## Net spin moment per atom, density of states near the Fermi level and degree of spin polarisation near the Fermi level for a set of crystals of space group Pm

Calculations with r2SCAN in VASP 6.6.1 provided the net spin moment per atom, density of states near the Fermi level and degree of spin polarisation near the Fermi level of 17 crystals of space group Pm, which are summarized in the table below. The crystal structures used here had been relaxed beforehand with PBEsol. The mean atomic mass requires no calculation of the crystal. It is obtained from the formula alone.

```
crystal       net moment per atom (μB)  DOS within 0.2 eV of the Fermi level (states/eV per atom)  degree of spin polarisation (%)  mean atomic mass (u)
Fe3Pt5                            1.35                                                      0.687                            44.79                142.87
Fe4CoNi                           2.22                                                      0.597                            57.55                 56.83
Fe3CoB4                           0.51                                                      0.591                            38.50                 33.71
Fe3Co5                            2.12                                                      0.581                            56.27                 57.78
MnFe5Co2NiPt                      2.23                                                      0.564                            51.99                 70.58
MnFe3B4                           0.94                                                      0.541                            24.38                 33.21
CoIr5Si2Ge                        0.25                                                      0.531                             8.11                127.65
ZrIrMo2Si4                        0.11                                                      0.496                            12.15                 73.46
MnAl5Co2NiPt                      0.32                                                      0.415                             1.92                 56.15
MnFe4Co3                          2.38                                                      0.396                            26.68                 56.89
CrMoBiSb3                         0.80                                                      0.343                            56.53                120.37
Mn3CoB4                           0.81                                                      0.319                            43.98                 33.37
CoPt5Si2Ge                        0.13                                                      0.309                            47.96                129.24
Co3IrSi3Ge                        0.16                                                      0.298                            19.52                 65.74
MnCo2NiB4                         0.14                                                      0.297                            45.02                 34.34
NiPt2RuSi4                        0.04                                                      0.258                             6.08                 82.78
Mg2CdCuO4                         0.12                                                      0.246                            99.99                 36.07
```

The largest net spin moment per atom in the table belongs to MnFe4Co3, at 2.38 μB, and the smallest to NiPt2RuSi4, at 0.04 μB. When the crystals are compared pairwise, the one with the larger net spin moment per atom mostly has the higher density of states near the Fermi level too. Against this trend, MnFe4Co3 has a larger net spin moment per atom than Fe3CoB4 (2.38 μB versus 0.51 μB), and still the density of states near the Fermi level of MnFe4Co3 is lower: 0.396 states/eV per atom against 0.591 states/eV per atom. The same kind of deviation is seen between Mn3CoB4 and CoIr5Si2Ge. The net spin moment per atom of Mn3CoB4 is larger than that of CoIr5Si2Ge (0.81 μB and 0.25 μB), and yet the density of states near the Fermi level of Mn3CoB4 is lower, at 0.319 states/eV per atom against 0.531 states/eV per atom. Among the entries, 7 contain iron. Their mean net spin moment per atom is 1.68 μB, compared with 0.29 μB for the rest.